# Computed maximum zone-centre phonon frequency without LO shift and mean nearest-neighbour distance for crystals that contain tellurium

This table lists the maximum zone-centre phonon frequency without LO shift and mean nearest-neighbour distance of 15 crystals that contain tellurium, calculated with PET-MAD-S 1.6 in UPET 0.3.1.

```
crystal       structure  max. phonon at Γ, no LO shift (cm⁻¹)  mean nearest-neighbour distance (Å)
Hg3Pb3Te4Se2       P3m1                                 152.0                               2.8759
Zn5Te4Se            I-4                                 203.0                               2.5591
Hg5TeSe4          I-4m2                                 161.3                               2.7052
Pb5Te3SeS          I4mm                                 186.5                               3.0757
Li2Ag2TeSe         P4mm                                 283.2                               2.7403
ThGeTe           I4/mmm                                 186.8                               3.1132
Mg3PbTe2Se2         R3m                                 288.4                               2.8760
Li2CuTeS3I           Cm                                 388.8                               2.4043
Mg7Te5SeS            Cm                                 329.7                               2.6576
MgPbTeSe            R3m                                 204.5                               2.9398
Cd10TeSe8S           Cm                                 253.2                               2.6414
Zn5CdTe5S          P3m1                                 303.3                               2.5889
Cd2SnPb2Te5         R3m                                 128.4                               3.1259
Rb2Pd3Te4          Fddd                                 199.4                               2.9177
KTlTe              Pnma                                 131.5                               3.2926
```

In most cases, the crystals with a higher maximum zone-centre phonon frequency without LO shift show a smaller mean nearest-neighbour distance. Not every pair fits. The maximum zone-centre phonon frequency without LO shift of MgPbTeSe is higher than that of Hg5TeSe4 (204.5 cm⁻¹ against 161.3 cm⁻¹), and still the mean nearest-neighbour distance of MgPbTeSe is larger (2.9398 Å against 2.7052 Å). The largest mean nearest-neighbour distance in the table belongs to KTlTe, at 3.2926 Å, and the smallest mean nearest-neighbour distance belongs to Li2CuTeS3I, at 2.4043 Å.